The table lists the density and mean nearest-neighbour distance of 11 crystals that contain mercury, calculated with SCAN+rVV10 in VASP 6.6.1.

```
crystal           density (g/cm³)  mean nearest-neighbour distance (Å)
HgPtS2 (P3m1)                 8.3                               2.6166
HgS (wurtzite)                7.6                               2.5460
HgS (P3_221)                  7.9                               2.3706
HgTe (rock salt)             10.2                               2.9910
ZnHg3S4 (P-43m)               6.9                               2.4146
MgHg3Se2S2 (R3m)              6.7                               2.5602
HgSe (wurtzite)               8.0                               2.6546
Hg2SeS (P-4m2)                7.8                               2.5834
HgCN2 (R-3m)                  7.2                               1.5258
HgTe (wurtzite)               8.1                               2.7989
HgPbTe2 (P4/mmm)              9.0                               3.1162
```

The table shows a broad positive relation between density and mean nearest-neighbour distance: a higher density usually accompanies a larger mean nearest-neighbour distance. Counter to this, HgS (P3_221) combines a higher density than MgHg3Se2S2 (7.9 g/cm³ against 6.7 g/cm³) with a smaller mean nearest-neighbour distance (2.3706 Å against 2.5602 Å). Mean density: 9.1 g/cm³ for the 3 crystals that contain tellurium, 7.5 g/cm³ for the rest. Extremes of density: maximum 10.2 g/cm³ (HgTe (rock salt)), minimum 6.7 g/cm³ (MgHg3Se2S2).